For 6 crystals that contain germanium, the minimum direct gaps were calculated with PBE in Elk and collected in the table below. All crystal structures came from an earlier relaxation with r2SCAN. No calculation was needed for the mean atomic mass, which followed from the formula.

| crystal | minimum direct gap (eV) | mean atomic mass (u) |
|---|---|---|
| Si3Ge (P-4m2) | 0.64 | 39.2 |
| SiGe (wurtzite) | 0.48 | 50.4 |
| Si4GeSn (P3m1) | 0.34 | 50.6 |
| Ti2NiPtGe2 (P-4m2) | 0.66 | 82.5 |
| GeTe (rock salt) | 0.30 | 100.1 |
| Hf2NiPtGe2 (P-4m2) | 0.65 | 126.0 |

The minimum direct gap was largest for Ti2NiPtGe2 and smallest for GeTe, with values of 0.66 eV and 0.30 eV. No clear connection between the mean atomic mass and the minimum direct gap appeared in these data.